The table lists band gaps for 18 crystals that contain tellurium, calculated with LDA in VASP 6.6.1. The crystal structures had been relaxed with PBE before these calculations. The mean atomic mass is not a calculated result. It follows from the formula.

\begin{tabular}{lrr}
\hline
crystal & mean atomic mass (u) & band gap (eV) \\
\hline
Mg4Te3Se (P3m1) & 69.87 & 1.75 \\
MgZnCd2Te4 (Amm2) & 103.11 & 0.71 \\
GaW4Te8 (F-43m) & 140.45 & 0.00 \\
MgCd5Te3S3 (Pm) & 88.78 & 0.42 \\
Zn5Te4Se (C2/m) & 91.63 & 0.00 \\
Ge5Te4S (Cm) & 90.56 & 0.54 \\
Ge2SnTe3 (Cm) & 107.80 & 0.47 \\
Ga2GeTe4 (I-4m2) & 103.21 & 0.00 \\
PbTe (rock salt) & 167.40 & 0.72 \\
Pt2RuTe6 (C2/m) & 139.65 & 0.00 \\
MnFeTe2 (P-3m1) & 91.50 & 0.00 \\
NiPdTeSe (P3m1) & 92.92 & 0.00 \\
HgCdTe2 (R3m) & 142.05 & 0.00 \\
Ga4Te2SeS (Pm) & 80.64 & 0.68 \\
MnCrTe2 (R3m) & 90.53 & 0.00 \\
GeTe (R3m) & 100.11 & 0.53 \\
MgCdTe2 (R3m) & 97.98 & 1.06 \\
GeSnTeSe (R3m) & 99.48 & 0.40 \\
\hline
\end{tabular}

MgZnCd2Te4 and PbTe have nearly the same band gap (0.71 eV and 0.72 eV), but their mean atomic mass differs clearly: 103.11 u against 167.40 u. In this set, the mean atomic mass does not follow the band gap in any clear way. Crystals that contain magnesium, 4 in all, show a mean band gap of 0.98 eV. For the others the mean is 0.24 eV.